Calculations with CHGNet 0.3.0 in the chgnet package provided the mean nearest-neighbour distances of 10 crystals of two elements, which are presented in the following table. Unlike the other columns, the mean atomic mass is not a result of the calculations but is obtained from the formula of each crystal.

```json
[
  {"crystal": "Al2O3", "structure": "Pna2_1", "mean nearest-neighbour distance (Å)": 1.815, "mean atomic mass (u)": 20.39},
  {"crystal": "MgS", "structure": "rock salt", "mean nearest-neighbour distance (Å)": 2.614, "mean atomic mass (u)": 28.18},
  {"crystal": "Mg3Sc", "structure": "Cu3Au type", "mean nearest-neighbour distance (Å)": 3.196, "mean atomic mass (u)": 29.47},
  {"crystal": "GeO2", "structure": "Pccn", "mean nearest-neighbour distance (Å)": 1.743, "mean atomic mass (u)": 34.88},
  {"crystal": "K2S", "structure": "antifluorite", "mean nearest-neighbour distance (Å)": 3.234, "mean atomic mass (u)": 36.75},
  {"crystal": "NbAl5", "structure": "P6_322", "mean nearest-neighbour distance (Å)": 2.789, "mean atomic mass (u)": 37.97},
  {"crystal": "V3Al", "structure": "Pm-3n", "mean nearest-neighbour distance (Å)": 2.477, "mean atomic mass (u)": 44.95},
  {"crystal": "Ge9Sn", "structure": "Imm2", "mean nearest-neighbour distance (Å)": 2.512, "mean atomic mass (u)": 77.24},
  {"crystal": "CoAg", "structure": "WC type", "mean nearest-neighbour distance (Å)": 2.736, "mean atomic mass (u)": 83.40},
  {"crystal": "Mg2Pb", "structure": "antifluorite", "mean nearest-neighbour distance (Å)": 3.007, "mean atomic mass (u)": 85.27}
]
```

Taken across the table, mean nearest-neighbour distance and mean atomic mass vary without any evident pattern between them. A comparison of V3Al and Ge9Sn shows that a nearly equal mean nearest-neighbour distance (2.477 Å, 2.512 Å) can go with a clearly different mean atomic mass (44.95 u, 77.24 u).